Calculated densities of states near the Fermi level for crystals of four elements

The table below lists the densities of states near the Fermi level of 14 crystals of four elements, which I calculated with PBE in GPAW 26.7.0. I derived the mean atomic mass from each formula. It is not an output of the calculations.

| crystal | mean atomic mass (u) | DOS within 0.2 eV of the Fermi level (states/eV per atom) |
|---|---|---|
| Y2GaSn2Bi (Amm2) | 116 | 0.40 |
| TiNi3Si3Ge (Pm) | 48 | 0.63 |
| NaLaVO4 (I4mm) | 40 | 0.50 |
| Y2GaPb2As (Amm2) | 123 | 0.42 |
| BaCaTa2O6 (I-42m) | 64 | 0.25 |
| MnTl2CoBr6 (P-3m1) | 100 | 0.71 |
| Cd2AgAuBi2 (R3m) | 158 | 0.36 |
| GeSnSe2O2 (Cmmm) | 64 | 0.43 |
| Ni4CuAgSn2 (P4/mmm) | 80 | 0.60 |
| GaCuSeS (P3m1) | 61 | 0.26 |
| ZnSiAsP (R3m) | 50 | 0.28 |
| FeBiAsS (P4/nmm) | 93 | 0.54 |
| AlRuBi2O6 (R3) | 64 | 0.46 |
| GaNiCuAg (F-43m) | 75 | 0.44 |

There is no consistent pattern linking density of states near the Fermi level to mean atomic mass among these entries. Mean density of states near the Fermi level: 0.56 states/eV per atom for the 3 crystals that contain nickel, 0.42 states/eV per atom for the others. The density of states near the Fermi level ranges from 0.25 states/eV per atom for BaCaTa2O6 to 0.71 states/eV per atom for MnTl2CoBr6.